**Point defects in crystals that contain oxygen and their computed change in volume per atom and distance to the site's neighbours**

Here we have 11 point defects in crystals that contain oxygen. Their change in volume per atom and distance to the site's neighbours were computed with SevenNet-l3i5, using SevenNet.

```
crystal    crystal structure                      defect  change in volume (%)  mean distance to neighbours (Å)
LaY3O6                  P3m1  Zr-doped, cell of 40 atoms                  −0.7                             2.10
La2BiO2               I4/mmm   F-doped, cell of 25 atoms                  −0.4                             2.52
Mg2ZrO4                I-42d                     3.12% N                   0.1                             2.04
HfO2                  P2_1/c   H-doped, cell of 24 atoms                   0.4                             2.14
GaCuO2              P6_3/mmc   N-doped, cell of 32 atoms                   0.6                             1.94
MgZn4CdO6               P3m1                    6.25% Mn                   0.6                             2.08
TiIrO4                  Cmmm                     6.25% N                   1.0                             2.01
ScAlIn2O6                 R3  Sn-doped, cell of 40 atoms                   1.1                             2.12
SiO2                  rutile                     12.5% F                   3.5                             1.98
YGaO3                 P6_3cm   S-doped, cell of 30 atoms                   4.2                             2.21
GeNi2O4               spinel  Pb-doped, cell of 28 atoms                   4.5                             2.09
```

There is no obvious pattern linking the change in volume per atom to the distance to the site's neighbours in these results.